**Sheets that contain germanium: band gap and ionisation energy**

Calculations with HSE06@PBE, run in GPAW, supply the band gap and ionisation energy of the 8 sheets that contain germanium in the table. The crystal structures rest on a relaxation with rev-vdW-DF2, carried out before the present calculations.

```
crystal                      form  band gap (eV)  ionisation energy (eV)
Ge4TeSe3             single layer            1.3                    4.57
Ge2Bi3SbTe8          single layer            1.3                    5.31
TlGeF3                   2 layers            4.4                    6.62
Ge2Sb2Se5                2 layers            0.5                    5.07
GeBiSbTe4                2 layers            0.8                    4.77
GePbS3                   2 layers            2.7                    6.42
GeC                      4 layers            1.3                    5.34
GeBi2Te4     parallel, Te over Bi            1.1                    5.10
```

Ge2Sb2Se5 has the smallest band gap of the set and TlGeF3 the largest, with 0.5 eV and 4.4 eV. Crystals with a larger band gap tend to have a higher ionisation energy as well. Ge4TeSe3 and Ge2Sb2Se5 run against this trend: Ge4TeSe3 has the larger band gap (1.3 eV against 0.5 eV), yet its ionisation energy is lower, 4.57 eV against 5.07 eV. Averaged over the 3 crystals that contain antimony, the band gap comes to 0.9 eV, compared with 2.2 eV for the rest.